# Overview of density and mean nearest-neighbour distance in crystals that contain titanium

This table lists the density and mean nearest-neighbour distance of 12 crystals that contain titanium, as calculated with PET-OMAD-S in UPET. The column for mean atomic mass is derived from the formula alone.

```
crystal,structure,density (g/cm³),mean nearest-neighbour distance (Å),mean atomic mass (u)
Ti3Pt,Pm-3n,9.1,2.5632,84.7
Ti2N,I4_1/amd,4.9,2.0294,36.6
Ti4B3C,Pm,4.9,2.0350,29.5
TiTaSi4,P2/c,6.7,2.5211,56.9
Ti2InN,P6_3/mmc,6.7,2.2968,56.1
Ba2ZrTiS6,P-3m1,4.3,2.6210,60.6
TiMoSiGe,P-6m2,6.7,2.5612,61.1
TiTaCu2,P-6m2,10.2,2.7224,89.0
TiIr3,I4/mmm,18.4,2.7039,156.1
TiNbC2,P-6m2,5.5,2.1039,41.2
ZrTi2NbSi4,Pmmm,5.3,2.5935,49.0
Ti2CdSi,Pmmm,6.1,2.7306,59.1
```

- Where the mean nearest-neighbour distance is larger, the mean atomic mass tends to be higher too.
- Ti2CdSi and Ti3Pt go against this tendency. The mean nearest-neighbour distance of Ti2CdSi is larger (2.7306 Å against 2.5632 Å), but its mean atomic mass is lower (59.1 u against 84.7 u).
- With almost equal mean nearest-neighbour distance (2.7039 Å for TiIr3, 2.7306 Å for Ti2CdSi), the two still differ clearly in mean atomic mass: 156.1 u and 59.1 u.
- Of all entries, Ti2CdSi has the largest mean nearest-neighbour distance, at 2.7306 Å, and Ti2N the smallest, at 2.0294 Å.

It remains open from these calculations whether each crystal can be made. Several of them exist only on paper.